The following table gives calculated values for 10 crystals of two elements: the minimum direct gaps, obtained with TASK in GPAW. All crystal structures had first been relaxed with PBE, and the calculations start from these. Unlike the other columns, the mean atomic mass comes from the formula alone and was not calculated.

| crystal | mean atomic mass (u) | minimum direct gap (eV) |
|---|---|---|
| SrF2 (fluorite) | 42 | 10.30 |
| CaF2 (fluorite) | 26 | 10.25 |
| BaF2 (fluorite) | 58 | 9.80 |
| CdF2 (fluorite) | 50 | 5.71 |
| HfO2 (fluorite) | 70 | 5.22 |
| ZnS (P6_3mc) | 49 | 3.72 |
| SiC (P3m1) | 20 | 3.67 |
| ZnSe (zinc blende) | 72 | 2.70 |
| GeO2 (rutile) | 35 | 2.56 |
| SnO2 (Pa-3) | 50 | 1.98 |

With 10.30 eV, the minimum direct gap of SrF2 is the largest in the table. The minimum direct gap of SnO2, 1.98 eV, is the smallest. Sorting the crystals by minimum direct gap leaves the mean atomic mass without any clear order, so the two appear unrelated in this set.

A mean minimum direct gap of 9.02 eV is found for the 4 crystals that contain fluorine, against 3.31 eV for the remaining ones. Consider CaF2 10.25 eV, SrF2 10.30 eV, BaF2 9.80 eV. Moving one element down its group changes the minimum direct gap, but not always in the same direction.